Volume per atom and density of crystals that contain boron

The volume per atom and density given here for 19 crystals that contain boron are results of PBE calculations carried out with VASP. Mean atomic masses are taken from the chemical formula and are not results of the calculations.

```
crystal              mean atomic mass (u)  volume per atom (Å³)  density (g/cm³)
BBiO (Pmmn)                            79                  17.9              7.3
Ge4BC3 (Pm-3m)                         42                  10.9              6.4
W3B (Fm-3m)                           141                  14.2             16.4
AuB3 (R32)                             57                  10.1              9.4
B2F3 (R-3m)                            16                  11.6              2.2
Ti4B (I-43m)                           40                  15.8              4.3
CsB2P3 (P-3m1)                         41                  17.2              4.0
Sc2B5F (P4/mmm)                        20                  11.8              2.9
Li2B3 (P-6m2)                           9                  12.6              1.2
B4Cl3 (P6/mmm)                         21                  18.4              1.9
TbHgB4 (Pmmm)                          67                  11.9              9.4
NaBI2 (P-3m1)                          72                  29.2              4.1
B2Se (P6_3mc)                          34                  14.6              3.8
In3B2H3 (Pm-3m)                        46                  13.7              5.6
OsB2Sb3 (P4/mmm)                       96                  17.6              9.1
Hf2B (antifluorite)                   123                  16.8             12.2
Sr2B3 (Cmmm)                           42                  27.0              2.6
TiB4 (Im-3m)                           18                  11.9              2.5
PbB10 (P6/mmm)                         29                   9.5              5.0
```

The density ranges from 1.2 g/cm³ for Li2B3 to 16.4 g/cm³ for W3B. The mean atomic mass mostly increases along with the density. This does not hold for PbB10 and Sr2B3. The density of PbB10 is higher, 5.0 g/cm³ against 2.6 g/cm³, while its mean atomic mass is lower, 29 u against 42 u. The lower density of Sr2B3 despite its heavier atoms follows from the volume per atom, which is 27.0 Å³ for Sr2B3 compared with 9.5 Å³ for PbB10. The extra volume more than offsets the extra mass. The tendency is likewise not followed by Ge4BC3 when compared with NaBI2. With 6.4 g/cm³ against 4.1 g/cm³, the density of Ge4BC3 is higher, while its mean atomic mass of 42 u is lower than the mean atomic mass of 72 u found for NaBI2. The atoms of NaBI2 occupy more volume than those of Ge4BC3 (29.2 Å³ against 10.9 Å³). This is why NaBI2 is the less dense crystal, even though its atoms are heavier.